## Surface energy, band gap, mean nearest-neighbour distance and density of states near the Fermi level for a set of films that contain lithium

Given: the surface energy, band gap, mean nearest-neighbour distance and density of states near the Fermi level of 14 films that contain lithium, as calculated with PBE in GPAW.

| crystal | crystal structure | film | surface energy (J/m²) | band gap (eV) | mean nearest-neighbour distance (Å) | DOS within 0.2 eV of the Fermi level (states/eV per atom) |
|---|---|---|---|---|---|---|
| Li2LuIn(110) | Heusler | 7.2 Å | 0.97 | 0.000 | 2.86 | 0.77 |
| Li3Ga2(0001) | R-3m | 4.6 Å | 0.66 | 0.000 | 2.63 | 0.52 |
| LiFeAs(100) | P4/nmm | 7.6 Å | 1.11 | 0.000 | 2.42 | 0.61 |
| LiCoAs(100) | P4/nmm | 9.4 Å | 1.08 | 0.000 | 2.41 | 0.67 |
| Li2AgSn(110) | Heusler | 4.6 Å | 0.49 | 0.000 | 2.81 | 0.44 |
| LiAuSn(11-20) | P6_3/mmc | 9.5 Å | 0.63 | 0.000 | 2.81 | 0.50 |
| Li3In(100) | I4/mmm | 4.2 Å | 0.58 | 0.000 | 2.84 | 0.50 |
| Li5Sn2(0001) | R-3m | 6.6 Å | 0.67 | 0.000 | 2.72 | 0.43 |
| LiGa2Ru(110) | Heusler | 10.7 Å | 0.97 | 0.000 | 2.58 | 0.47 |
| LiCu2P2(100) | I4/mmm | 5.8 Å | 0.65 | 0.000 | 2.32 | 0.18 |
| LiAg2(0001) | P-3m1 | 6.8 Å | 0.57 | 0.000 | 2.74 | 0.32 |
| LiHfGa(11-20) | P-6m2 | 4.4 Å | 1.16 | 0.000 | 2.91 | 1.16 |
| Li2Ag(11-20) | R3m | 4.4 Å | 0.53 | 0.000 | 2.66 | 0.47 |
| Li2Ag5(100) | C2/m | 4.9 Å | 0.74 | 0.000 | 2.82 | 0.27 |

The largest mean nearest-neighbour distance belongs to LiHfGa(11-20), at 2.91 Å, and the smallest mean nearest-neighbour distance to LiCu2P2(100), at 2.32 Å. No clear link between density of states near the Fermi level and mean nearest-neighbour distance appears in these data.